### Table of Young's modulus and mean nearest-neighbour distance: crystals that contain scandium

Below are Young's modulus and mean nearest-neighbour distance for 10 crystals that contain scandium. The values come from PET-OMAD-S calculations run in UPET.

```
crystal              Young's modulus (GPa)  mean nearest-neighbour distance (Å)
Sc4Sb3As (Pm-3m)                        99                               2.8588
MgSc2AlAg4 (P4/nmm)                     80                               2.8264
Sc3Ag2Ir (P-3m1)                       113                               2.8238
ScAlRh2 (P4/mmm)                       202                               2.6634
Sc2GeS4 (Cmme)                         112                               2.5518
Y2ScAlN4 (Cmmm)                        283                               2.2220
Sc3AlN4 (Pm-3m)                        398                               2.1935
Sc4Al3N7 (C2/m)                        374                               2.1049
Sc3AlBN5 (Cm)                          254                               1.8689
ScAsO4 (I4_1/amd)                      182                               1.7908
```

- Sorting by mean nearest-neighbour distance brings out an inverse trend. A larger mean nearest-neighbour distance generally means a lower Young's modulus.
- The tendency does not always hold. For Y2ScAlN4, the mean nearest-neighbour distance is larger than for ScAsO4 (2.2220 Å against 1.7908 Å), and still its Young's modulus is higher (283 GPa against 182 GPa).
- 398 GPa for Sc3AlN4 is the highest Young's modulus listed. The lowest is 80 GPa, for MgSc2AlAg4.